### Computed density, volume per atom and minimum direct gap for selected crystals of space group Fm-3m

In the table, 9 crystals of space group Fm-3m appear with their density, volume per atom and minimum direct gap. Each value was calculated with PBEsol in VASP.

```json
[
  {"crystal": "Rb2NbBiO6", "density (g/cm³)": 6.769, "volume per atom (Å³)": 14.0, "minimum direct gap (eV)": 0.2},
  {"crystal": "Ba2SiGeO6", "density (g/cm³)": 6.909, "volume per atom (Å³)": 11.3, "minimum direct gap (eV)": 0.3},
  {"crystal": "Sr2MoPbO6", "density (g/cm³)": 6.132, "volume per atom (Å³)": 15.6, "minimum direct gap (eV)": 0.4},
  {"crystal": "Tl2SnBr6", "density (g/cm³)": 6.026, "volume per atom (Å³)": 30.8, "minimum direct gap (eV)": 0.9},
  {"crystal": "K2AgBiI6", "density (g/cm³)": 4.580, "volume per atom (Å³)": 41.9, "minimum direct gap (eV)": 1.5},
  {"crystal": "Cs2AlAgCl6", "density (g/cm³)": 3.961, "volume per atom (Å³)": 25.7, "minimum direct gap (eV)": 2.1},
  {"crystal": "Li3As", "density (g/cm³)": 2.832, "volume per atom (Å³)": 14.0, "minimum direct gap (eV)": 2.5},
  {"crystal": "Cs2NaSbCl6", "density (g/cm³)": 3.377, "volume per atom (Å³)": 30.7, "minimum direct gap (eV)": 3.2},
  {"crystal": "YF3", "density (g/cm³)": 5.835, "volume per atom (Å³)": 10.4, "minimum direct gap (eV)": 6.2}
]
```

Crystals with a higher density mostly had a smaller minimum direct gap, though the tendency was not strict. This did not hold for YF3 and Cs2AlAgCl6. Although the density was higher for YF3 (5.835 g/cm³) than for Cs2AlAgCl6 (3.961 g/cm³), the minimum direct gap of YF3 (6.2 eV) was larger than that of Cs2AlAgCl6 (2.1 eV). At one end of the range stood Ba2SiGeO6, with a density of 6.909 g/cm³, the highest density in the table. At the other end stood Li3As, with 2.832 g/cm³.